Table of crystals of space group P3 with mean nearest-neighbour distance, bulk modulus, longitudinal speed of sound and band gap

What follows is a table of 6 crystals of space group P3. The mean nearest-neighbour distance, bulk modulus, longitudinal speed of sound and band gap in it were calculated at the PBEsol level with the unnamed plane-wave code.

| crystal | mean nearest-neighbour distance (Å) | bulk modulus (GPa) | longitudinal speed of sound (km/s) | band gap (eV) |
|---|---|---|---|---|
| AlGaI6O18 | 1.8438 | 40 | 3.63 | 3.12 |
| Sc3Al3Ga3In2BN12 | 1.8939 | 174 | 7.44 | 1.72 |
| Sc3Al3Ga2In3BN12 | 1.9037 | 168 | 7.21 | 1.28 |
| Sc3Al3GaIn4BN12 | 1.9136 | 165 | 7.07 | 1.31 |
| Si6GeSn3C2 | 2.0537 | 96 | 6.25 | 0.50 |
| MgBe4CdTe6 | 2.4850 | 51 | 4.06 | 2.02 |

The longitudinal speed of sound ranges from 3.63 km/s for AlGaI6O18 up to 7.44 km/s for Sc3Al3Ga3In2BN12. If you sort these crystals by longitudinal speed of sound, you get exactly the same order as when you sort them by bulk modulus, with no exceptions.